# Calculated Grüneisen parameter and bulk modulus for crystals of space group P-4m2 that contain selenium

This table gives computed Grüneisen parameter and bulk modulus for 12 crystals of space group P-4m2 that contain selenium. The calculations used PBEsol as implemented in Quantum ESPRESSO.

| crystal | Grüneisen parameter at 300 K | bulk modulus (GPa) |
|---|---|---|
| Zn2SeO | 0.751 | 94 |
| MgZnSe2 | 0.596 | 56 |
| Be2SeS | 0.846 | 88 |
| Zn2TeSe | 0.850 | 57 |
| ZnHgSe2 | 0.629 | 58 |
| Cd2SeS | 0.445 | 57 |
| ZnCdSe2 | 0.643 | 58 |
| Be2TeSe | 0.884 | 69 |
| ZnBeSe2 | 0.856 | 73 |
| Zn2SeS | 0.821 | 72 |
| Mg2TeSe | 0.429 | 41 |
| HgCdSe2 | 0.318 | 52 |

In most cases, the crystals with a higher bulk modulus also have a larger Grüneisen parameter. Zn2SeO and Be2TeSe run against this trend. Zn2SeO has the higher bulk modulus (94 GPa against 69 GPa). Yet its Grüneisen parameter is smaller (0.751 against 0.884). The comparison of ZnHgSe2 with Zn2TeSe gives another counterexample. For ZnHgSe2, the bulk modulus is 58 GPa, and for Zn2TeSe, it is 57 GPa. Despite the higher bulk modulus, ZnHgSe2 has a Grüneisen parameter of 0.629, which is smaller than the 0.850 of Zn2TeSe.